### Crystals of space group Pmmm that contain nitrogen: lattice parameter b, band gap and lattice parameter c

For 8 crystals of space group Pmmm that contain nitrogen, we compute the lattice parameter b, band gap and lattice parameter c with PBE, using Quantum ESPRESSO, and collect the results in the table below.

```
crystal     b (Å)  band gap (eV)   c (Å)
Hf2Pb2N3F3  4.240            0.0  8.6949
Sc4GaInN6   4.542            1.0  9.5037
Sc3InN4     4.571            0.8  6.4359
Sc3AlN4     4.459            0.4  6.2196
Sc2AlInN4   4.512            0.9  6.3369
ZrHfTi2N4   4.429            0.0  6.2789
Hf3Ti5N8    4.385            0.0  8.7715
ZrHfNb2N4   4.494            0.0  6.3642
```

The largest lattice parameter c we find is that of Sc4GaInN6, 9.5037 Å, and the smallest lattice parameter c is that of Sc3AlN4, 6.2196 Å. We find no clear connection between the band gap and the lattice parameter c of these crystals. With PBE, calculated band gaps usually fall below the measured ones. Calculations of this kind do not show whether all of these crystals can be made, and some of them exist only on paper.